This page collects calculated values of distance to the site's neighbours and change in volume per atom for 13 point defects in crystals that contain silicon. All calculations were carried out in UPET with PET-OMat-S.

<table>
<tr><th>crystal</th><th>crystal structure</th><th>defect</th><th>mean distance to neighbours (Å)</th><th>change in volume (%)</th></tr>
<tr><td>Si9Ge5</td><td>R3m</td><td>20% Bi</td><td>2.78</td><td>6.625</td></tr>
<tr><td>SiO2</td><td>P3_221</td><td>11.1% Al</td><td>1.75</td><td>2.930</td></tr>
<tr><td>Hf3Si3N8</td><td>R3</td><td>12.5% C</td><td>1.90</td><td>1.838</td></tr>
<tr><td>Ni2SiO4</td><td>spinel</td><td>Ge-doped, cell of 28 atoms</td><td>1.79</td><td>1.792</td></tr>
<tr><td>SiGeO4</td><td>Cmmm</td><td>Al-doped, +1% biaxial strain in the (001) plane, cell of 24 atoms</td><td>1.90</td><td>1.302</td></tr>
<tr><td>Ti3IrSi4</td><td>Pm</td><td>Al-doped, cell of 32 atoms</td><td>2.61</td><td>0.592</td></tr>
<tr><td>WSi2</td><td>I4/mmm</td><td>5.56% Ga, −0.5% biaxial strain in the (001) plane</td><td>2.64</td><td>0.567</td></tr>
<tr><td>Si3Sn</td><td>R3m</td><td>Ge-doped, cell of 28 atoms</td><td>2.55</td><td>0.557</td></tr>
<tr><td>Li2MgSi</td><td>P-43m</td><td>Zn-doped, cell of 32 atoms</td><td>2.61</td><td>0.264</td></tr>
<tr><td>Si3Ge3N8</td><td>P-6</td><td>O-doped, cell of 28 atoms</td><td>1.82</td><td>0.135</td></tr>
<tr><td>SiC</td><td>Imm2</td><td>6.25% N, +2.25% biaxial strain in the (110) plane</td><td>1.94</td><td>-0.443</td></tr>
<tr><td>Hf2SiGeO8</td><td>I-4</td><td>Ta-doped, cell of 24 atoms</td><td>2.15</td><td>-1.274</td></tr>
<tr><td>Si3Ge5Sn2</td><td>Imm2</td><td>20% P</td><td>2.35</td><td>-3.125</td></tr>
</table>

The distances to the site's neighbours and changes in volume per atom listed here do not follow each other in any evident way. The change in volume per atom is largest for Si9Ge5 with 20% Bi and smallest for Si3Ge5Sn2 with 20% P, with values of 6.625 % and -3.125 % respectively.